# Band gap and electron affinity of films with (11-20) faces that contain sulfur

For 9 films with (11-20) faces that contain sulfur, band gap and electron affinity were calculated with HSE06 using VASP. The results are given below.

```
crystal	crystal structure	film	band gap (eV)	electron affinity (eV)
ScInS2(11-20)	P6_3/mmc	9.2 Å	1.80	2.671
CaCu2S2(11-20)	P-3m1	15.4 Å	2.29	2.354
MgS(11-20)	wurtzite	18.1 Å	4.53	2.665
Ga4CdSb4S(11-20)	R3m	8.6 Å	1.47	3.657
Zn2Cd3Te3S2(11-20)	R3m	8.5 Å	2.36	3.593
ZnHgS2(11-20)	R3m	7.9 Å	2.37	4.110
ZnAlPS(11-20)	R3m	13.4 Å	2.63	3.718
In2S3(11-20)	R-3c	13.1 Å	1.42	5.455
Zn3HgS4(11-20)	P3m1	9.6 Å	2.68	3.792
```

The largest value of electron affinity is found for In2S3(11-20), the smallest for CaCu2S2(11-20). The two values are 5.455 eV and 2.354 eV. Sorting the entries by band gap does not produce any recognizable order in electron affinity.